Table of shear modulus, longitudinal speed of sound and Poisson's ratio, crystals that contain strontium

Calculated shear modulus, longitudinal speed of sound and Poisson's ratio for 7 crystals that contain strontium follow. Method: r2SCAN+SOC, program: unnamed code.

| crystal | shear modulus (GPa) | longitudinal speed of sound (km/s) | Poisson's ratio |
|---|---|---|---|
| Sr3BiN (Pm-3m) | 40 | 4.2 | 0.17 |
| Sr3BiP (Pm-3m) | 23 | 3.8 | 0.21 |
| Sr3BiAs (Pm-3m) | 21 | 3.6 | 0.22 |
| SrTaNO2 (Pmc2_1) | 97 | 6.1 | 0.26 |
| SrTaNO2 (C2/m) | 111 | 6.5 | 0.26 |
| SrBiIO2 (Cmcm) | 23 | 3.3 | 0.27 |
| SrBiBrO2 (Cmcm) | 22 | 3.4 | 0.28 |

Crystals with a higher shear modulus mostly have a higher longitudinal speed of sound as well. An exception: SrBiIO2 has a higher shear modulus than Sr3BiAs (23 GPa, 21 GPa), while its longitudinal speed of sound of 3.3 km/s is lower than the 3.6 km/s of Sr3BiAs. Shear modulus is highest for SrTaNO2 (C2/m), at 111 GPa, and lowest for Sr3BiAs, at 21 GPa.